The table below lists the elastic constant C44, maximum zone-centre phonon frequency without LO shift, density and mean nearest-neighbour distance of 6 crystals of the CsCl type that contain indium. All values were calculated with MACE-MPA-0 in MACE.

\begin{tabular}{lrrrr}
\hline
crystal & C44 (GPa) & max. phonon at Γ, no LO shift (cm⁻¹) & density (g/cm³) & mean nearest-neighbour distance (Å) \\
\hline
InSn & 11.04 & 87.5 & 7.09 & 3.29 \\
AlIn & 2.73 & 148.0 & 5.38 & 3.05 \\
InAg & 8.54 & 85.6 & 8.70 & 3.02 \\
LiIn & 32.00 & 280.9 & 5.17 & 2.94 \\
InPd & 43.61 & 131.4 & 10.30 & 2.85 \\
InRh & 75.25 & 160.2 & 10.65 & 2.80 \\
\hline
\end{tabular}

In most cases, a larger mean nearest-neighbour distance was accompanied by a lower elastic constant C44. This did not hold for InSn and AlIn. The mean nearest-neighbour distance of InSn, 3.29 Å, exceeded that of AlIn, 3.05 Å, but the elastic constant C44 of InSn was higher, at 11.04 GPa against 2.73 GPa. The elastic constant C44 ranged from 2.73 GPa for AlIn to 75.25 GPa for InRh.